Lattice parameter a and density in crystals of space group Pm-3m that contain silicon, calculated values

Below are 7 crystals of space group Pm-3m that contain silicon. The columns give their lattice parameter a and density. These values come from r2SCAN calculations in the unnamed code. The mean atomic mass does not come from the calculations. The formula fixes it.

| crystal | mean atomic mass (u) | a (Å) | density (g/cm³) |
|---|---|---|---|
| SiB6 | 13.28 | 4.130 | 2.19 |
| Si4Ge3Sn | 56.12 | 5.326 | 4.94 |
| Ni3RuSi8 | 41.82 | 5.443 | 5.17 |
| Ni3PdSi8 | 42.26 | 5.491 | 5.09 |
| NiRu3Si8 | 48.88 | 5.565 | 5.65 |
| NiPd3Si8 | 50.22 | 5.679 | 5.46 |
| Pd3RuSi8 | 53.75 | 5.708 | 5.76 |

Crystals with a higher density mostly have a larger lattice parameter a as well. This is a tendency, not a strict rule. Compare Ni3RuSi8 with Ni3PdSi8. The density is higher for Ni3RuSi8, at 5.17 g/cm³ against 5.09 g/cm³. The lattice parameter a of Ni3RuSi8, 5.443 Å, is nevertheless smaller than that of Ni3PdSi8, 5.491 Å.